For 9 crystals of space group P-6m2 that contain bromine, elastic constant C44, elastic constant C12 and lattice parameter a were calculated with UPET 0.3.1 at the PET-MAD-S 1.6 level, and the results are collected below.

| crystal | C44 (GPa) | C12 (GPa) | a (Å) |
|---|---|---|---|
| KHfPBr2 | 20 | 61.1 | 4.35 |
| KZrPBr2 | 20 | 54.5 | 4.39 |
| KTiPBr2 | 24 | 52.4 | 4.18 |
| Mg2IBr3 | 14 | 31.0 | 4.62 |
| RbPb2PBr2 | 20 | 22.7 | 4.25 |
| Rb4PBr | 8 | 20.4 | 5.82 |
| Tl3Br2Cl | 12 | 14.8 | 4.50 |
| Cs3IBr2 | 7 | 8.3 | 5.10 |
| Cs3HBr2 | 4 | 7.5 | 4.81 |

In general, the elastic constant C44 is higher where the elastic constant C12 is higher, with some exceptions. For KHfPBr2 and KTiPBr2, things go the other way: KHfPBr2 leads in elastic constant C12 with 61.1 GPa against 52.4 GPa, but its elastic constant C44 is lower, at 20 GPa compared with 24 GPa. For KTiPBr2 52.4 GPa, KZrPBr2 54.5 GPa, KHfPBr2 61.1 GPa, the elastic constant C12 increases steadily as one element moves down its group. For elastic constant C12, the range runs from 7.5 GPa for Cs3HBr2 up to 61.1 GPa for KHfPBr2. The 3 crystals that contain potassium have a mean elastic constant C12 of 56.0 GPa, and the others one of 17.4 GPa.